Worked example: net spin moments per atom of crystals of space group P4/mmm that contain platinum

For 18 crystals of space group P4/mmm that contain platinum, the net spin moments per atom are given in the following table. The values were obtained from calculations with PBE in GPAW 26.7.0. The mean atomic mass is not calculated in the same way as the other columns. It is obtained from the formula alone.

| crystal | mean atomic mass (u) | net moment per atom (μB) |
|---|---|---|
| Mn2ZnPt | 92.58 | 0.00 |
| Sr2VPtO6 | 51.73 | 0.02 |
| Al2CoPt | 76.99 | 0.19 |
| AgPtRu4 | 117.87 | 0.48 |
| Fe2Pd9Pt | 105.38 | 0.79 |
| MnNi5Pt6 | 126.57 | 0.79 |
| FeAgPt2 | 138.47 | 1.00 |
| Mn2Ni9Pt | 69.43 | 1.04 |
| MnFe2Pt9 | 160.20 | 1.08 |
| Fe2NiCuPt4 | 126.78 | 1.09 |
| CoPt | 127.01 | 1.14 |
| Fe6Ni5Pt | 68.63 | 1.65 |
| Fe3Pt2 | 111.54 | 1.84 |
| GaFe6Pt | 74.98 | 1.84 |
| Mn5Co3Pt2 | 84.16 | 2.02 |
| Fe9PdPt2 | 83.27 | 2.14 |
| Fe9CoPt2 | 79.31 | 2.26 |
| MnFe6Pt | 73.14 | 2.26 |

If the mean atomic mass and the net spin moment per atom of the crystals are compared, no clear pattern is found. If only the 10 crystals that contain iron are considered, a mean net spin moment per atom of 1.59 μB is obtained, compared with 0.71 μB for the remaining crystals.